Films that contain bromine: electron affinity, ionisation energy and minimum direct gap

Listed below are 16 films that contain bromine with their electron affinity, ionisation energy and minimum direct gap, each worked out in GPAW with HSE06@PBE. For the geometry, we relied on structures that had already been relaxed with PBEsol.

| crystal | crystal structure | film | electron affinity (eV) | ionisation energy (eV) | minimum direct gap (eV) |
|---|---|---|---|---|---|
| CsBiBrF5(11-20) | – | 8 Å, Br at the surface | 5.5 | 8.655 | 3.119 |
| LiBr(001) | rock salt | 16.2 Å | 1.3 | 7.361 | 6.098 |
| CsKBr2(11-20) | P-3m1 | 7.1 Å | 1.3 | 6.283 | 4.957 |
| CsRbSiI5Br(010) | Imm2 | 11.9 Å | 5.0 | 6.123 | 1.127 |
| In2PBr(100) | Pmn2_1 | 4.1 Å | 4.1 | 5.494 | 1.369 |
| CsBr(110) | CsCl type | 15.0 Å | 1.0 | 6.051 | 5.063 |
| Cs2BrClO6(010) | Cm | 9.6 Å | 1.7 | 7.536 | 5.790 |
| AgBi2S3Br(010) | P2_1/m | 6.0 Å | 4.5 | 6.229 | 1.937 |
| Sr2MgH5Br(10-10) | – | 9 Å, Br at the surface | 2.0 | 5.186 | 3.231 |
| Li4BrCl3(010) | C2/m | 9.1 Å | 1.4 | 7.306 | 5.879 |
| NaBr(001) | rock salt | 11.8 Å | 1.8 | 7.223 | 5.389 |
| RbInBr4(010) | P2_1/c | 7.2 Å | 3.5 | 7.312 | 3.811 |
| LiAlBr4(100) | Cmmm | 16.8 Å | 5.0 | 6.962 | 1.993 |
| Cs2NaBr3(11-20) | P-3m1 | 7.1 Å | 1.4 | 6.183 | 4.754 |
| CsBrF(110) | I4/mmm | 6.1 Å | 2.5 | 6.534 | 4.001 |
| PbBrF(100) | P4/nmm | 10.4 Å | 3.0 | 6.755 | 3.805 |

As a rule of thumb, the minimum direct gap tends to be smaller where the electron affinity is larger. There are exceptions. CsBiBrF5(11-20) goes against this: its electron affinity is larger than that of In2PBr(100) (5.5 eV against 4.1 eV), yet its minimum direct gap is larger (3.119 eV against 1.369 eV). No crystal here goes above the electron affinity of CsBiBrF5(11-20), which is 5.5 eV, or below that of CsBr(110), which is 1.0 eV.